For 11 crystals that contain hafnium, elastic constant C13, minimum optical phonon frequency, volume per atom and bulk modulus were calculated with PET-MAD-S 1.6 using UPET and are tabulated below.

```
crystal      structure  C13 (GPa)  min. optical phonon at Γ (cm⁻¹)  volume per atom (Å³)  bulk modulus (GPa)
HfTiTaN3          P3m1      194.2                            95.14                  10.6               239.0
HfMo5N6          P-6m2      172.9                            65.72                  10.2               280.1
Hf6CN5           P-3m1      155.9                            66.66                  11.8               225.7
HfTi2CN2          P3m1      146.2                           138.13                  10.5               245.5
Zr2HfCN2          P3m1      128.2                           114.45                  12.3               209.0
HfPt4Ge          P-6m2      114.0                           -34.39                  16.3               179.6
HfTa2NbC4       I4/mmm       79.9                           108.46                  11.4               257.1
Hf2TaC3         I4/mmm       72.9                           113.43                  11.9               232.9
Ca3Hf3Si2C2      P-4m2       40.5                            59.88                  19.3                97.1
YHf2              R-3m       21.4                            72.65                  25.1                60.8
Hf4Te3SeS4         R3m       20.1                            52.84                  27.0                39.9
```

As the bulk modulus rises, the volume per atom mostly falls. The trend does not hold for HfTa2NbC4 and HfTiTaN3. HfTa2NbC4 has the higher bulk modulus, 257.1 GPa against 239.0 GPa, but its volume per atom is larger, 11.4 Å³ against 10.6 Å³. The mean bulk modulus is 239.9 GPa among the 5 crystals that contain nitrogen and 144.6 GPa among the others.

Negative frequencies in this table denote imaginary frequencies. They indicate that the structure is not stable in this form.